# Survey of formation energy and band gap across crystals that contain aluminium

The table below lists the formation energy and band gap of 12 crystals that contain aluminium, calculated with PBEsol in Quantum ESPRESSO. The mean atomic mass is determined by the formula of each crystal and is therefore independent of the calculations.

```
crystal           structure  formation energy (eV/atom)  band gap (eV)  mean atomic mass (u)
Al3GaIn2Sb3As3           Cm                      −0.167            0.0                    81
AlIn2Bi3               P3m1                       0.084            0.0                   147
AlSb            zinc blende                      −0.125            1.1                    74
Al3InNi2               Fmm2                      −0.335            0.0                    52
Y2ScAlGa4N8            C2/m                      −0.869            1.3                    40
LaScAl2O6              Imm2                      −3.323            3.7                    33
Al4CdCo                Pmma                      −0.176            0.0                    47
Rb4Al3GaO8            P-4m2                      −2.349            3.2                    39
Al3Ga2As2N3              Cm                      −0.564            0.0                    41
AlInNi2Cu2             P3m1                       0.093            0.0                    64
Sc4Al3GaIn2N10           Cm                      −1.171            0.9                    35
Ta2AlC                  R3m                      −0.576            0.0                   100
```

In the majority of cases, the crystals of higher mean atomic mass are also those of higher formation energy. One departure from the trend concerns Ta2AlC and Al4CdCo. With 100 u against 47 u, Ta2AlC has the higher mean atomic mass, but its formation energy (−0.576 eV/atom) is lower than that of Al4CdCo (−0.176 eV/atom). A further exception concerns Al3GaIn2Sb3As3 and AlInNi2Cu2: Al3GaIn2Sb3As3 has the higher mean atomic mass (81 u against 64 u), yet its formation energy is lower than that of AlInNi2Cu2 (−0.167 eV/atom against 0.093 eV/atom). Crystals that contain scandium, 3 in number, show a mean formation energy of −1.788 eV/atom, while the others show −0.457 eV/atom. The highest formation energy in the table belongs to AlInNi2Cu2, with 0.093 eV/atom. At the other end of the range lies LaScAl2O6, with −3.323 eV/atom. As is usual for PBEsol, the calculated band gaps are expected to be smaller than measured ones. These calculations do not indicate whether each crystal can be produced. Some of the crystals considered exist only on paper.